The table below collects the distance to the site's neighbours and change in volume per atom for 10 point defects in crystals that contain germanium. Every value comes from a PBE calculation carried out in VASP.

```
crystal     crystal structure                      defect  mean distance to neighbours (Å)  change in volume (%)
FeCo2Ge               Heusler  Au-doped, cell of 32 atoms                            2.603                 2.517
GeSn2Te2Se               P3m1                    12.5% In                            3.210                -0.601
CaBe2Ge2               P4/nmm  Al-doped, cell of 30 atoms                            2.440                -0.409
Pt4Si3Ge                   Pm                    8.33% As                            2.745                 1.125
Y2MgGe2                P4/mbm  La-doped, cell of 30 atoms                            3.430                 1.390
Si3GeC4                 P-43m  Sb-doped, cell of 32 atoms                            2.099                 1.847
Si5GeSn4                   Cm                    12.5% Sb                            2.690                 0.906
Ge3N4                  P6_3/m  Ga-doped, cell of 28 atoms                            1.909                 1.000
Ge                    diamond  Sn-doped, cell of 32 atoms                            2.633                 1.301
Zr3GeO8                 I-42m                     8.33% V                            1.867                -0.841
```

Of all entries, Au-doped FeCo2Ge has the largest change in volume per atom, at 2.517 %, while Zr3GeO8 with 8.33% V has the smallest change in volume per atom, at -0.841 %. In this table, the change in volume per atom and the distance to the site's neighbours show no clear relation to each other.